## The formation energies of crystals of space group Fmmm

Here the calculated formation energies are shown for 12 crystals of space group Fmmm. The values come from PBEsol calculations carried out in Quantum ESPRESSO. The mean atomic mass in the table is not a result of the calculations. It follows directly from the chemical formula.

<table>
<tr><th>crystal</th><th>formation energy (eV/atom)</th><th>mean atomic mass (u)</th></tr>
<tr><td>Fe4Ru</td><td>0.13</td><td>65</td></tr>
<tr><td>TiMo6</td><td>-0.04</td><td>89</td></tr>
<tr><td>WMo6</td><td>-0.01</td><td>109</td></tr>
<tr><td>W3Mo2Si10</td><td>-0.51</td><td>68</td></tr>
<tr><td>Nb2W</td><td>-0.03</td><td>123</td></tr>
<tr><td>W6Mo</td><td>-0.01</td><td>171</td></tr>
<tr><td>Cs2Rb</td><td>-0.01</td><td>117</td></tr>
<tr><td>Ti3TaMn4</td><td>-0.30</td><td>68</td></tr>
<tr><td>Cs2Pt3S4</td><td>-0.79</td><td>109</td></tr>
<tr><td>Ti2W5</td><td>-0.03</td><td>145</td></tr>
<tr><td>MnFe2Co2</td><td>0.07</td><td>57</td></tr>
<tr><td>ZrSi4GeSn2O16</td><td>-2.26</td><td>32</td></tr>
</table>

The highest formation energy in the table belongs to Fe4Ru (0.13 eV/atom), and the lowest to ZrSi4GeSn2O16 (-2.26 eV/atom). Knowing the formation energy of a crystal in this set says little about its mean atomic mass.